Point defects in crystals that contain sulfur: maximum gap near the Fermi level, maximum shift of a host atom and outward shift of the neighbours

The maximum gap near the Fermi level, maximum shift of a host atom and outward shift of the neighbours below are computed values. We got them with GFN1-xTB in tblite, for 9 point defects in crystals that contain sulfur.

| crystal | crystal structure | defect | max. gap near the Fermi level (eV) | max. shift of a host atom (Å) | mean outward shift of neighbours (Å) |
|---|---|---|---|---|---|
| W4SeS7 | – | S vacancy (site 1 of 3), sheet, cell of 35 atoms | 1.4 | 0.16 | -0.07 |
| W4Se7S | P3m1 | Se vacancy (site 2 of 7), cell of 35 atoms | 0.6 | 0.18 | -0.14 |
| W2Se3S | P3m1 | Se vacancy (site 3 of 3), cell of 23 atoms | 0.3 | 0.10 | -0.08 |
| W4Se3S5 | Cm | Se-on-S antisite (site 5 of 5), cell of 24 atoms | 1.5 | 0.04 | 0.02 |
| PtS2 | – | Pt vacancy, sheet, cell of 35 atoms | 0.8 | 0.69 | -0.26 |
| W3MoSe4S4 | P3m1 | S-on-Se antisite (site 3 of 4), cell of 36 atoms | 1.4 | 0.03 | -0.03 |
| WMoSe2S2 | P3m1 | S vacancy (next to 3 Mo), cell of 23 atoms | 0.4 | 0.16 | -0.10 |
| W3MoSe6S2 | P3m1 | Se vacancy (site 6 of 6), cell of 35 atoms | 0.5 | 0.18 | -0.14 |
| MoSeS | – | Se-on-S antisite, sheet, cell of 36 atoms | 1.3 | 0.05 | 0.00 |

Which crystal has the largest maximum shift of a host atom? That's the Pt vacancy in PtS2, at 0.69 Å. The smallest belongs to the S-on-Se antisite in W3MoSe4S4, at 0.03 Å. The maximum shift of a host atom and the outward shift of the neighbours mostly pull in opposite directions. The crystals with the larger maximum shift of a host atom tend to have the smaller outward shift of the neighbours. But look at the S vacancy in W4SeS7 and the Se vacancy in W2Se3S. The S vacancy in W4SeS7 has the larger maximum shift of a host atom, 0.16 Å against 0.10 Å. Yet its outward shift of the neighbours is larger: -0.07 Å against -0.08 Å.